## Band gap, elastic constant C44 and Poisson's ratio of crystals that contain selenium

The table below lists band gap, elastic constant C44 and Poisson's ratio for 6 crystals that contain selenium, calculated with LDA in GPAW 26.7.0.

```
crystal,structure,band gap (eV),C44 (GPa),Poisson's ratio
SrCu2Se2,I4/mmm,0.7,15.85,0.349
NaAuSe,P6_3/mmc,0.0,8.86,0.377
ZnSe,zinc blende,1.3,43.55,0.310
SiSe2,I-42d,2.1,31.53,0.250
HfSe2,CdI2 type,0.0,14.69,0.194
LaY3Se4,Pm-3m,0.0,13.13,0.326
```

Crystals with a larger band gap mostly have a higher elastic constant C44 as well. An exception: SiSe2 has a band gap of 2.1 eV against 1.3 eV for ZnSe, so the larger value, but an elastic constant C44 of 31.53 GPa against 43.55 GPa, which is lower.